# Computed bulk moduli of crystals that contain zinc

Listed are 17 crystals that contain zinc with their bulk moduli, as calculated in the unnamed code with r2SCAN+D3(BJ). Mean atomic masses were taken from the formulas and were not a result of the calculations.

| crystal | structure | mean atomic mass (u) | bulk modulus (GPa) |
|---|---|---|---|
| K2MgZnF6 | Fm-3m | 28.19 | 84 |
| ZnSiN2 | P-6m2 | 30.37 | 217 |
| NaScZn4N4 | P2/m | 38.55 | 142 |
| ZnS | P6_222 | 48.72 | 90 |
| SrZnSO | Cmcm | 50.26 | 77 |
| ZnCdCl4 | C2/m | 53.27 | 25 |
| Zn3CdS4 | P-43m | 54.60 | 76 |
| BaSrZn2S2O2 | Amm2 | 56.48 | 73 |
| Zn3TeS2 | I-4m2 | 64.64 | 69 |
| Zn2Cd4TeS5 | P3m1 | 72.36 | 62 |
| Zn3CdSe4 | P-43m | 78.05 | 64 |
| ZnHgSeS | R3m | 94.25 | 62 |
| Zn3Hg3TeSe3S2 | P31m | 102.21 | 59 |
| Zn3CdTe4 | P-43m | 102.37 | 49 |
| ZnI2 | P4_2/nmc | 106.39 | 16 |
| Zn3Hg3Te2Se3S | P31m | 110.17 | 55 |
| ZnHgTeSe | R3m | 118.14 | 52 |

At the top of the range in bulk modulus stood ZnSiN2 with 217 GPa, and at the bottom ZnI2 with 16 GPa. In most pairs of crystals, the one with the higher mean atomic mass had the lower bulk modulus. Against this tendency, ZnHgSeS had a higher mean atomic mass than ZnCdCl4 (94.25 u and 53.27 u) but a higher bulk modulus (62 GPa and 25 GPa). The series Zn3CdS4 76 GPa, Zn3CdSe4 64 GPa, Zn3CdTe4 49 GPa replaced one element by the next in its group, and each step lowered the bulk modulus.